For 17 crystals of space group P3m1, the volume per atom and formation energy were calculated with PBE+D3(BJ) in the unnamed plane-wave code. The results follow.

| crystal | volume per atom (Å³) | formation energy (eV/atom) |
|---|---|---|
| Nb3MoSeS7 | 18.7 | -1.07 |
| NbRe3Se2S6 | 17.8 | -0.54 |
| VBiSe2S2 | 21.5 | -0.31 |
| NbWTeSe3 | 21.6 | -0.56 |
| VPSe2S2 | 18.4 | -0.32 |
| TaBiTe2Se2 | 26.1 | -0.24 |
| Al6Ga2Te2Se3S3 | 24.7 | -0.59 |
| Ti3ReSe3S5 | 19.1 | -0.95 |
| W2Mo2Se5S3 | 18.8 | -0.75 |
| Y2Bi2NCl | 24.1 | -0.84 |
| Hf2Se3S | 23.6 | -1.42 |
| Hf3TeSe4S | 24.5 | -1.30 |
| ZrHf4Se8S2 | 23.7 | -1.40 |
| ZrNb2SnS8 | 20.2 | -1.08 |
| CeSO | 19.4 | -2.57 |
| VAsSe2S2 | 19.3 | -0.33 |
| TiSn2Se2S4 | 22.2 | -0.73 |

The data give no clear trend of volume per atom with formation energy. Averaged over the 4 crystals that contain tellurium, the volume per atom is 24.2 Å³. The remaining crystals average 20.5 Å³.